A computational survey of minimum direct gap and volume per atom in crystals that contain indium

The minimum direct gap and volume per atom of 18 crystals that contain indium were determined by PBE+D4 calculations in VASP 6.6.1 and are presented below.

```
crystal	structure	minimum direct gap (eV)	volume per atom (Å³)
Al5InN6	P-3m1	3.3	8.94
MgAlInO4	R3m	2.8	11.28
Ga3InN4	P3m1	0.7	12.43
GaInCu2O4	P-3m1	1.0	12.49
NaInO2	R-3m	2.1	12.63
GaInN2	P-4m2	0.3	13.43
AlIn2N3	Cmc2_1	0.7	13.69
AlIn2P3	P3m1	1.2	23.66
Ga3InSe4	P3m1	0.6	25.40
AlInAs2	P-4m2	0.7	25.42
AlGaIn2As4	Pmm2	0.3	25.46
InP	zinc blende	0.6	25.55
AlIn2As3	Imm2	0.3	26.39
GaInSe2	R3m	0.3	26.59
Ga3InTe2Se2	P3m1	0.3	28.22
AlInSbAs	Pmm2	0.2	28.53
InSe	P-6m2	0.3	29.21
AlIn2Sb3	P3m1	0.1	32.88
```

In general, the volume per atom is smaller where the minimum direct gap is larger, although the relation is not strict. One departure from the trend concerns AlInAs2 and GaInN2: the minimum direct gap of AlInAs2 is larger (0.7 eV versus 0.3 eV), yet its volume per atom (25.42 Å³) is larger than that of GaInN2 (13.43 Å³). Of all entries, AlIn2Sb3 shows the largest volume per atom, 32.88 Å³, whereas the volume per atom of Al5InN6, 8.94 Å³, is the smallest. Whether all of these crystals can actually be made is not determined by calculations of this type, and some exist only in theory.